# Table of calculated surface energy, maximum atomic spin moment and mean nearest-neighbour distance for films that contain oxygen

For 6 films that contain oxygen, the surface energy, maximum atomic spin moment and mean nearest-neighbour distance were calculated with r2SCAN using the unnamed plane-wave code. The results are collected in the following table.

| crystal | crystal structure | film | surface energy (J/m²) | max. spin moment of an atom (μB) | mean nearest-neighbour distance (Å) |
|---|---|---|---|---|---|
| BaY2NiO5(100) | Immm | 7.5 Å | 1.3 | 1.6 | 2.1815 |
| GdNbO4(101) | I4_1/a | 9.4 Å | 1.2 | 6.9 | 1.9355 |
| MgCuO3(0001) | R-3 | 13.7 Å | 0.9 | 0.8 | 1.9051 |
| NbVO4(110) | I4_1md | 4.7 Å | 1.1 | 1.5 | 1.8612 |
| CuWO4(001) | P2/c | 7.5 Å | 1.0 | 0.7 | 1.8134 |
| VO2(101) | P4_2/mnm | 7.2 Å | 1.1 | 1.5 | 1.7538 |

Of the crystals in the table, BaY2NiO5(100) has the highest surface energy at 1.3 J/m², and MgCuO3(0001) the lowest at 0.9 J/m². There is a general tendency for the maximum atomic spin moment to be larger in crystals with a higher surface energy. Not every pair follows the trend, however. BaY2NiO5(100) has a higher surface energy than GdNbO4(101), with 1.3 J/m² compared with 1.2 J/m², but its maximum atomic spin moment of 1.6 μB is smaller than the 6.9 μB of GdNbO4(101).